Band gaps of crystals that contain indium

For 19 crystals that contain indium, band gaps were computed at the vdW-DF level with SIESTA, as listed below. Structures were relaxed beforehand with PBEsol. The column of mean atomic mass was taken from the formulas, not computed.

```
crystal,mean atomic mass (u),band gap (eV)
ScAlGaInO6 (R3),35,3.308
AlInO3 (R3c),38,2.631
VInO4 (I4_1/a),38,1.653
InAlN2 (P3m1),42,0.164
YSc2InN4 (Pmmm),44,0.773
ScInN2 (Pna2_1),47,2.282
Al2Ga3InP6 (R3),47,1.540
YAlIn2N4 (R3m),50,1.509
GaInAsN (P3m1),68,0.000
In2CuAuO4 (C2/m),69,0.310
NaInSe2 (R-3m),74,1.242
InCoNi (P3m1),77,0.000
AlGa3In2SbAs5 (Cm),80,0.000
GaInSbP (Cm),84,0.000
GaIn2As3 (I-4m2),87,0.000
In2Se3 (P6_1),93,1.178
YSc3Ga3In2Sb9 (P31m),98,0.000
In4Te2SeS (Cm),103,0.280
MnInNiAu (F-43m),106,0.000
```

The 4 crystals that contain oxygen have a mean band gap of 1.975 eV, the others one of 0.598 eV. Where the mean atomic mass is higher, the band gap is usually smaller. The trend breaks for In2Se3 and GaInAsN. Although the mean atomic mass of In2Se3 is higher, at 93 u against 68 u, its band gap of 1.178 eV is larger than the 0.000 eV of GaInAsN. Likewise, NaInSe2 has a higher mean atomic mass than InAlN2, with 74 u against 42 u, but a larger band gap, with 1.242 eV against 0.164 eV.